A survey of crystals that contain bismuth by calculated volume per atom, minimum direct gap and width of the top valence band

The table below collects the calculated volume per atom, minimum direct gap and width of the top valence band of 7 crystals that contain bismuth, obtained with PBEsol in the unnamed code. The mean atomic mass is given by the chemical formula alone and was not calculated.

| crystal | structure | volume per atom (Å³) | mean atomic mass (u) | minimum direct gap (eV) | top valence band width (eV) |
|---|---|---|---|---|---|
| BiVO4 | I4_1/a | 12.58 | 54.0 | 2.20 | 0.8 |
| AlBiO3 | R3c | 11.01 | 56.8 | 2.94 | 0.5 |
| Bi2SiO5 | Cmc2_1 | 13.84 | 65.8 | 2.73 | 0.5 |
| Ba2TaBiO6 | C2/m | 15.52 | 76.1 | 2.44 | 1.4 |
| CaMg2Bi2 | P-3m1 | 29.50 | 101.3 | 0.52 | 2.1 |
| Cs2AgBiBr6 | Fm-3m | 35.00 | 106.2 | 2.23 | 1.3 |
| BiB | zinc blende | 20.30 | 109.9 | 0.45 | 4.3 |

- A higher mean atomic mass is, for the most part, accompanied by a larger volume per atom.
- For AlBiO3, the mean atomic mass of 56.8 u exceeds the 54.0 u of BiVO4, yet its volume per atom is smaller, 11.01 Å³ against 12.58 Å³, contrary to the trend.
- At the top of the range in volume per atom stands Cs2AgBiBr6 with 35.00 Å³, while AlBiO3, with 11.01 Å³, sits at the bottom.